## Minimum direct gaps of crystals that contain lithium

The table gives calculated values of the minimum direct gaps for 12 crystals that contain lithium. The calculations were done in CP2K 2026.2 with PBE. Before these calculations, the crystal structures were relaxed with PBEsol, which is another method. The column with the mean atomic mass follows from the formula alone and is not a calculated result.

```
crystal	structure	mean atomic mass (u)	minimum direct gap (eV)
Li2Co3BiO8	R-3m	37.69	0.79
LiCuS2	Pnnm	33.65	0.95
Li2TaCo3O8	R-3m	35.69	1.02
Na3LiS4	P-6m2	25.52	1.15
K3Li3AsP	R3m	30.50	1.26
LiAl4Cu3O8	C2	27.09	1.36
SrLi2Nb2O7	I4/mmm	33.28	2.00
Li2NbVO6	R3	25.37	2.67
LiNbO3	R-3	29.57	3.98
LiGeBO4	I-4	22.05	5.11
RbLiF2	C2/c	32.60	6.55
LiF	rock salt	12.97	9.19
```

When the crystals are compared, those with a higher mean atomic mass usually show a smaller minimum direct gap, though there may be exceptions. An exception is RbLiF2: its mean atomic mass is higher than that of Na3LiS4 (32.60 u against 25.52 u), yet its minimum direct gap is larger (6.55 eV against 1.15 eV). The largest minimum direct gap is found for LiF and the smallest for Li2Co3BiO8, with values of 9.19 eV and 0.79 eV. These results do not show whether each crystal can be produced in practice, and some of the structures exist only on paper.